### Table of mean nearest-neighbour distance and surface energy for films with (001) faces

Calculations with MACE-MPA-0 in MACE gave the mean nearest-neighbour distance and surface energy of 16 films with (001) faces. The table shows the results.

| crystal | crystal structure | film | mean nearest-neighbour distance (Å) | surface energy (J/m²) |
|---|---|---|---|---|
| TiNiSi(001) | Pnma | 7.0 Å | 2.372 | 2.5 |
| AlInO3(001) | C2/m | 11.7 Å | 1.850 | 1.4 |
| NiIrRu2Ge2(001) | P-4m2 | 12.5 Å | 2.516 | 1.6 |
| Mg5Zn2O7(001) | C2/m | 13.2 Å | 2.064 | 1.3 |
| SiGeO4(001) | P2_1 | 7.1 Å | 1.636 | 1.4 |
| Zr(001) | fcc | 6.7 Å | 3.124 | 1.3 |
| V4Pd5(001) | I4/mmm | 5.5 Å | 2.576 | 1.8 |
| BaSi(001) | Cmcm | 12.5 Å | 2.881 | 0.5 |
| SnSO(001) | P2_13 | 8.6 Å | 2.155 | 0.7 |
| CoCu3(001) | Cmcm | 3.5 Å | 2.401 | 1.6 |
| RhGe(001) | Pnma | 9.7 Å | 2.469 | 1.4 |
| TiCoSi(001) | Pnma | 10.3 Å | 2.366 | 2.8 |
| Co2Cu(001) | P2/m | 6.1 Å | 2.451 | 1.6 |
| WMo2Si6(001) | Immm | 14.4 Å | 2.571 | 2.6 |
| CuPSe(001) | Pnma | 10.7 Å | 2.220 | 0.8 |
| MgO(001) | rock salt | 8.4 Å | 2.117 | 0.7 |

Knowing the mean nearest-neighbour distance of a crystal here says little about its surface energy. Crystals that contain silicon number 5. On average their surface energy is 2.0 J/m², against 1.3 J/m² for the others.